The lattice parameter a and density of 10 crystals of space group Pmm2 that contain sulfur were calculated with LDA in CP2K, and the results are collected in the following table.

\begin{tabular}{lrr}
\hline
crystal & a (Å) & density (g/cm³) \\
\hline
Zn3HgTe3S & 4.24 & 6.35 \\
CrGaS2Br2 & 3.50 & 4.43 \\
Ge3SnSe3S & 3.89 & 5.72 \\
Cd2Hg2Te2SeS & 4.39 & 6.91 \\
Ti2GaTlS6 & 4.74 & 4.29 \\
Hg4SeS3 & 4.17 & 7.93 \\
MgMnSeS & 4.03 & 3.43 \\
NaTiSeS & 3.88 & 3.04 \\
VMo3Te6S2 & 3.41 & 7.10 \\
Cd4TeS3 & 4.22 & 5.29 \\
\hline
\end{tabular}

Within this set, the density gives no useful indication of the lattice parameter a. Ti2GaTlS6 and VMo3Te6S2 mark the two ends of the lattice parameter a range, at 4.74 Å and 3.41 Å respectively.